## Calculated elastic constant C12 and maximum zone-centre phonon frequency without LO shift for crystals of space group P-6m2

For 14 crystals of space group P-6m2, the elastic constant C12 and maximum zone-centre phonon frequency without LO shift given here were computed at the PET-OMAD-S level using UPET. The mean atomic mass is not a calculated result but follows directly from the chemical formula.

```json
[
  {"crystal": "AuBiS2", "C12 (GPa)": 42, "max. phonon at Γ, no LO shift (cm⁻¹)": 404.8, "mean atomic mass (u)": 118},
  {"crystal": "Al3Rh", "C12 (GPa)": 53, "max. phonon at Γ, no LO shift (cm⁻¹)": 348.4, "mean atomic mass (u)": 46},
  {"crystal": "La2Sc2Si3", "C12 (GPa)": 61, "max. phonon at Γ, no LO shift (cm⁻¹)": 359.5, "mean atomic mass (u)": 65},
  {"crystal": "Al3Ag", "C12 (GPa)": 73, "max. phonon at Γ, no LO shift (cm⁻¹)": 311.6, "mean atomic mass (u)": 47},
  {"crystal": "ScTi6Ta", "C12 (GPa)": 92, "max. phonon at Γ, no LO shift (cm⁻¹)": 253.7, "mean atomic mass (u)": 64},
  {"crystal": "CuSn4As3", "C12 (GPa)": 105, "max. phonon at Γ, no LO shift (cm⁻¹)": 229.8, "mean atomic mass (u)": 95},
  {"crystal": "Rb3Ag3Bi2", "C12 (GPa)": 108, "max. phonon at Γ, no LO shift (cm⁻¹)": 152.9, "mean atomic mass (u)": 125},
  {"crystal": "Ti3MoN4", "C12 (GPa)": 122, "max. phonon at Γ, no LO shift (cm⁻¹)": 613.3, "mean atomic mass (u)": 37},
  {"crystal": "Zr2HfNbN4", "C12 (GPa)": 155, "max. phonon at Γ, no LO shift (cm⁻¹)": 638.2, "mean atomic mass (u)": 64},
  {"crystal": "Zr3MoN4", "C12 (GPa)": 165, "max. phonon at Γ, no LO shift (cm⁻¹)": 621.4, "mean atomic mass (u)": 53},
  {"crystal": "Hf3MoN4", "C12 (GPa)": 176, "max. phonon at Γ, no LO shift (cm⁻¹)": 617.8, "mean atomic mass (u)": 86},
  {"crystal": "Hf2NbMoN4", "C12 (GPa)": 180, "max. phonon at Γ, no LO shift (cm⁻¹)": 618.2, "mean atomic mass (u)": 75},
  {"crystal": "TiMo3N4", "C12 (GPa)": 181, "max. phonon at Γ, no LO shift (cm⁻¹)": 654.7, "mean atomic mass (u)": 49},
  {"crystal": "TaMo4CN4", "C12 (GPa)": 201, "max. phonon at Γ, no LO shift (cm⁻¹)": 648.5, "mean atomic mass (u)": 63}
]
```

Among the crystals listed, TaMo4CN4 has the highest elastic constant C12, at 201 GPa, while AuBiS2 has the lowest, at 42 GPa. In general, the maximum zone-centre phonon frequency without LO shift rises with the elastic constant C12, though not in every case. The trend does not hold for Rb3Ag3Bi2 and AuBiS2. Although the elastic constant C12 of Rb3Ag3Bi2 is higher (108 GPa compared with 42 GPa), its maximum zone-centre phonon frequency without LO shift of 152.9 cm⁻¹ is lower than the 404.8 cm⁻¹ of AuBiS2. Averaged over the 7 crystals that contain nitrogen, the elastic constant C12 is 169 GPa. The remaining crystals average 76 GPa.